## Point defects in crystals that contain oxygen: maximum gap near the Fermi level and maximum atomic spin moment

Each of the 14 point defects in crystals that contain oxygen in this table has its maximum gap near the Fermi level and maximum atomic spin moment given, calculated with PBEsol in GPAW 26.7.0. The crystal structures were relaxed beforehand with PBE, a different method from the one used here.

```
crystal    crystal structure                                             defect  max. gap near the Fermi level (eV)  max. spin moment of an atom (μB)
Al3InO6                   R3                         Zn-doped, cell of 40 atoms                                2.97                             0.082
AlInO3                   R32                                             25% Cd                                1.70                             0.085
NaLi7O4                P-43m                         Cd-doped, cell of 48 atoms                                2.87                             0.124
LaY5O9                    Cm                                             20% Sr                                3.76                             0.198
AlGa3O6                   R3                         Pb-doped, cell of 40 atoms                                1.46                             0.207
Al2GaInO6                 R3                       Ga vacancy, cell of 39 atoms                                2.89                             0.261
ZrHfSi2O8              I-4m2                                            4.17% N                                3.30                             0.271
LaYNb2O8                  C2  La-on-Nb antisite (site 2 of 2), cell of 24 atoms                                2.67                             0.291
HfZn2SnO6                 R3                                             25% Ag                                1.60                             0.360
HfAl2CdO6              P-3m1                         Ag-doped, cell of 40 atoms                                0.77                             0.444
LuVO4                 I4_1/a                        V vacancy, cell of 23 atoms                                1.17                             0.563
LiTaO3                   R-3                                              25% W                                3.57                             0.597
Zr3HfO8                 Immm                          V-doped, cell of 24 atoms                                1.26                             0.985
Al2O3                   R-3c                          W-doped, cell of 40 atoms                                3.56                             2.038
```

Knowing the maximum atomic spin moment of a crystal in this table tells us little about its maximum gap near the Fermi level. The maximum atomic spin moment ranges from 0.082 μB for Zn-doped Al3InO6 up to 2.038 μB for W-doped Al2O3.